The following 9 crystals that contain gallium were calculated with PBE in VASP. The table gives their volumes per atom. Unlike the other columns, the mean atomic mass follows from the formula alone.

```
crystal,structure,volume per atom (Å³),mean atomic mass (u)
Ga3PN2,P-3m1,12.18,45
GaF,CsCl type,15.84,44
Ga2F,P6/mmm,16.59,53
Al2GaP3,P-6m2,17.74,36
ZrGa2S2,I4/mmm,18.93,59
GaAs3,P4mm,20.54,74
Ga2P,Fmmm,21.66,57
Ga3As2P,P3m1,22.77,65
Ga4As3P,Amm2,23.00,67
```

Ranked by mean atomic mass, the crystals largely follow the same ranking in volume per atom, but the match is not exact. One exception is Ga3PN2 compared with Al2GaP3. Its mean atomic mass of 45 u exceeds the 36 u of Al2GaP3, while its volume per atom of 12.18 Å³ is smaller than the 17.74 Å³ of Al2GaP3. Across the table, Ga4As3P is at the top end of the volume per atom range with 23.00 Å³, and Ga3PN2 is at the bottom end with 12.18 Å³. Of the crystals listed, 3 contain arsenic. Their mean volume per atom is 22.10 Å³, while the others average 17.16 Å³.